The following table gives the effective electron mass and band gap of 10 crystals of space group Cmmm, as calculated in VASP 6.6.1 with PBEsol. The calculations were performed on crystal structures previously relaxed with PBE. The mean atomic mass is taken from the formula of each crystal and was not calculated.

```
crystal,mean atomic mass (u),electron mass (mₑ),band gap (eV)
TiSiO4,23.32,0.806,1.01
Si2SnCO8,26.24,0.321,1.90
VGaO4,30.78,0.682,0.39
Si2GeSnO8,31.29,0.284,2.15
ScNbO4,33.64,0.822,2.03
HfSi2SnO8,40.11,0.358,2.48
Ti2Sn3O10,40.79,0.733,1.53
ScInN2,46.95,0.168,0.98
ZrHf3O8,62.89,0.836,3.63
BaSrHf2O6,67.79,0.480,3.46
```

Of the crystals in the table, ZrHf3O8 has the largest effective electron mass, at 0.836 mₑ, and ScInN2 has the smallest, at 0.168 mₑ. The band gap does not follow the effective electron mass in any clear way across this set. Two crystals with nearly equal effective electron mass are ScNbO4 (0.822 mₑ) and ZrHf3O8 (0.836 mₑ). Their band gap still differs clearly: 2.03 eV for ScNbO4, 3.63 eV for ZrHf3O8.

As a rule, the band gaps obtained with PBEsol are somewhat smaller than those found by measurement.